Calculations with SevenNet-l3i5 in SevenNet 0.13.0 supplied the elastic constant C33 and transverse speed of sound shown below for 8 crystals that contain bismuth. The column of mean atomic mass is fixed by the formula of each crystal and is not a computed result.

```
crystal      structure  C33 (GPa)  mean atomic mass (u)  transverse speed of sound (km/s)
Pd3Bi2Se2         R-3m      146.7                127.88                             1.419
Pd3Bi2Te2         R-3m      135.8                141.77                             1.500
In4BiAsP2          R3m       89.4                100.64                             1.882
Ga2InBiO6        P-3m1      228.2                 55.92                             2.789
Cs2Pb3Bi          R-3m       40.9                182.73                             0.986
Ag3Bi2SbSe6      P-3m1       64.3                111.43                             1.435
In2BiSe4        P4/nnc       54.5                107.79                             1.331
GaInBi2       P4_2/nmc       33.2                150.63                             0.616
```

Of the crystals listed, Ga2InBiO6 has the highest elastic constant C33, at 228.2 GPa, and GaInBi2 the lowest, at 33.2 GPa. On the whole, the transverse speed of sound is higher where the elastic constant C33 is higher. One exception is Pd3Bi2Se2: its elastic constant C33 of 146.7 GPa is higher than the 89.4 GPa of In4BiAsP2, but its transverse speed of sound, 1.419 km/s, is lower than that of In4BiAsP2, 1.882 km/s.